Summary of substitution energy, distance to the site's neighbours and change in volume per atom across tantalum-doped crystals

For 12 tantalum-doped crystals, the table lists substitution energy, distance to the site's neighbours and change in volume per atom. These are calculated values, obtained with PBEsol in the unnamed plane-wave code.

| crystal | crystal structure | defect | substitution energy (eV) | mean distance to neighbours (Å) | change in volume (%) |
|---|---|---|---|---|---|
| Cu2ZnSnS4 | I-4 | Ta-doped, cell of 32 atoms | -0.300 | 2.3245 | -0.49 |
| SnO2 | P4_2/mnm | Ta-doped, cell of 24 atoms | -2.987 | 2.0086 | 1.05 |
| Ti3AlC | Pm-3m | Ta-doped, cell of 40 atoms | 0.690 | 2.1258 | 0.32 |
| Zr3HfO8 | I-42m | Ta-doped, cell of 48 atoms | 3.370 | 1.9842 | -0.34 |
| WO3 | Pmmn | Ta-doped, −1% biaxial strain in the (100) plane, cell of 32 atoms | -0.417 | 1.9612 | 0.86 |
| ZrHf5 | P-6m2 | Ta-doped, cell of 24 atoms | 0.645 | 3.1059 | -0.81 |
| TiC | rock salt | Ta-doped, cell of 32 atoms | -0.072 | 2.1679 | 0.77 |
| CaTiGeO5 | C2/c | Ta-doped, cell of 32 atoms | 1.220 | 1.9830 | 1.24 |
| Zr2Ti3 | Cm | Ta-doped, cell of 30 atoms | 0.235 | 2.9810 | 0.12 |
| W3MoO12 | P4 | Ta-doped, cell of 32 atoms | -0.251 | 1.9228 | 3.87 |
| InN | wurtzite | Ta-doped, cell of 36 atoms | -1.854 | 1.9636 | 0.50 |
| TiSiO4 | C2 | Ta-doped, cell of 36 atoms | 2.207 | 1.8471 | 0.65 |

Of all the crystals here, Ta-doped ZrHf5 has the largest distance to the site's neighbours (3.1059 Å) and Ta-doped TiSiO4 the smallest (1.8471 Å). The table suggests that the distance to the site's neighbours tends to be smaller in crystals whose change in volume per atom is larger, at least as a rule. The trend breaks down for Ta-doped CaTiGeO5 and Ta-doped TiSiO4. Although Ta-doped CaTiGeO5 has the larger change in volume per atom of the two (1.24 % and 0.65 %), its distance to the site's neighbours is larger than that of Ta-doped TiSiO4 (1.9830 Å and 1.8471 Å). Averaged over the 3 crystals that contain zirconium, the distance to the site's neighbours is 2.6904 Å. For the others it is 2.0338 Å.

For clarity, the defects are neutral and their energies assume atoms are exchanged with the pure elements.